## Distance to the site's neighbours and maximum gap near the Fermi level of point defects in crystals that contain gallium: calculated values

The table lists 13 point defects in crystals that contain gallium together with their distance to the site's neighbours and maximum gap near the Fermi level. All values were calculated with LDA in CP2K.

| crystal | crystal structure | defect | mean distance to neighbours (Å) | max. gap near the Fermi level (eV) |
|---|---|---|---|---|
| Ga4Se3S | P3m1 | 6.25% Si | 2.370 | 0.614 |
| Ga2AsP | Cm | 5.56% Sn | 2.525 | 0.907 |
| GaAl3N4 | Pm-3m | S-doped, cell of 32 atoms | 2.247 | 1.403 |
| GaAlN2 | P3m1 | 25% Sn | 2.169 | 0.984 |
| AlGa4As5 | I-4 | Sn-doped, cell of 30 atoms | 2.539 | 0.579 |
| AlGa4Sb5 | Cm | Si-doped, cell of 30 atoms | 2.407 | 0.500 |
| GaP | zinc blende | 3.7% Bi | 2.564 | 1.252 |
| GaInSeS | – | Te-doped, sheet, cell of 36 atoms | 2.753 | 1.030 |
| AlGa2In3N6 | Cm | 16.7% C | 2.058 | 0.538 |
| GaSe | P6_3mc | 4.17% Si | 2.365 | 0.543 |
| GaAlP2 | P-4m2 | Hg-doped, cell of 32 atoms | 2.479 | 1.392 |
| Sc2AlGaN4 | I-4 | In-doped, cell of 32 atoms | 2.130 | 2.672 |
| Al3GaIn2Sb6 | Cm | 16.7% Te | 2.823 | 0.321 |

Does the maximum gap near the Fermi level follow the distance to the site's neighbours? For these crystals, no clear pattern emerges. Look at the column for the maximum gap near the Fermi level. Its largest entry, 2.672 eV, is that of In-doped Sc2AlGaN4. Its smallest entry, 0.321 eV, is that of Al3GaIn2Sb6 with 16.7% Te.